This table summarizes effective hole mass, effective electron mass and minimum direct gap of 7 crystals that contain aluminium, as computed at the PBE+D2 level with Quantum ESPRESSO. Crystal structures were relaxed beforehand with PBE. Unlike the other columns, the mean atomic mass comes from the formula alone.

```
crystal    structure  hole mass (mₑ)  mean atomic mass (u)  electron mass (mₑ)  minimum direct gap (eV)
Al4Sb3As        Amm2           0.159                    69               0.088                      0.4
Al3SbAsP        P3m1           0.242                    51               0.149                      0.6
YAl2In3N6         Cm           1.174                    48               0.160                      0.9
AlGaIn2S6         R3           0.694                    52               0.093                      0.9
Al4AsP3         Amm2           0.303                    34               0.312                      1.5
AlGaIn2O6         R3           1.942                    42               0.214                      2.1
YAl2Ga3N6         Cm           1.191                    36               0.214                      2.2
```

Where the effective hole mass is larger, the minimum direct gap is usually larger too. An exception is YAl2In3N6, whose effective hole mass of 1.174 mₑ exceeds that of Al4AsP3 (0.303 mₑ), yet whose minimum direct gap (0.9 eV) is smaller than that of Al4AsP3 (1.5 eV). For YAl2In3N6 and YAl2Ga3N6, the effective hole masses almost coincide at 1.174 mₑ and 1.191 mₑ, while the minimum direct gaps are 0.9 eV and 2.2 eV. The largest effective hole mass in the table belongs to AlGaIn2O6 (1.942 mₑ), the smallest to Al4Sb3As (0.159 mₑ). On average, effective hole mass is 0.235 mₑ for the 3 crystals that contain arsenic and 1.250 mₑ for the rest.